This table covers 9 crystals that contain tin. Listed are volume per atom and effective hole mass, calculated at the r2SCAN+rVV10 level with VASP 6.6.1. Unlike the other columns, mean atomic mass follows from the formula alone.

| crystal | structure | mean atomic mass (u) | volume per atom (Å³) | hole mass (mₑ) |
|---|---|---|---|---|
| Si7Sn | I-42m | 39.41 | 21.556 | 0.2 |
| SrSnO3 | P6_3mc | 50.87 | 16.006 | 1.9 |
| SnS | Pnma | 75.38 | 24.661 | 0.4 |
| PtSn2Se3S3 | Cm | 85.07 | 23.237 | 0.7 |
| GeSnSe2 | Pmn2_1 | 87.32 | 25.319 | 0.3 |
| SnSe2 | Ibam | 92.22 | 32.563 | 0.5 |
| SnSe2 | CdI2 type | 92.22 | 26.308 | 0.9 |
| Sn4Te3S | Cmc2_1 | 111.21 | 30.711 | 0.4 |
| Sn3Sb6Te7Se5 | P1 | 113.08 | 30.451 | 0.2 |

Across these crystals, effective hole mass and volume per atom vary without a clear connection.